Crystals of space group Pmm2 that contain tin: maximum zone-centre phonon frequency without LO shift and mean nearest-neighbour distance

Listed below are 16 crystals of space group Pmm2 that contain tin with their maximum zone-centre phonon frequency without LO shift and mean nearest-neighbour distance. These are calculated values, obtained with MACE-MPA-0 in MACE. I should add that these calculations say nothing about whether every one of these crystals can be made. Some are known only on paper.

```
crystal,"max. phonon at Γ, no LO shift (cm⁻¹)",mean nearest-neighbour distance (Å)
In3Cu3Sn2,180.9,2.7203
ZnSnSbP,285.0,2.5251
NiCu2Ag3Sn2,170.0,2.7301
Cu12Sn3Sb,190.4,2.6344
NiCuAg4Sn2,159.8,2.8019
Cd2Sn2TeSeS2,220.8,2.8249
Cu3Pd3Sn2,192.1,2.7351
CuPd5Sn2,184.1,2.7663
AuSn2SbO6,715.9,2.1307
HfAg5Sn2,148.2,2.9744
ZrTiSn2O6,792.1,2.0162
KScSn2O6,696.4,2.0991
Ca2ZrSnO6,734.9,2.0987
CoCu5Sn2,208.9,2.6014
CuAg5Sn2,141.7,2.9218
Ni3Ag3Sn2,187.0,2.7545
```

The mean nearest-neighbour distance is largest for HfAg5Sn2 and smallest for ZrTiSn2O6, at 2.9744 Å and 2.0162 Å. Crystals with a larger mean nearest-neighbour distance tend, on the whole, to have a lower maximum zone-centre phonon frequency without LO shift. This does not hold for Cd2Sn2TeSeS2 and In3Cu3Sn2. The mean nearest-neighbour distance of Cd2Sn2TeSeS2 is larger, at 2.8249 Å against 2.7203 Å, but its maximum zone-centre phonon frequency without LO shift is higher, at 220.8 cm⁻¹ against 180.9 cm⁻¹.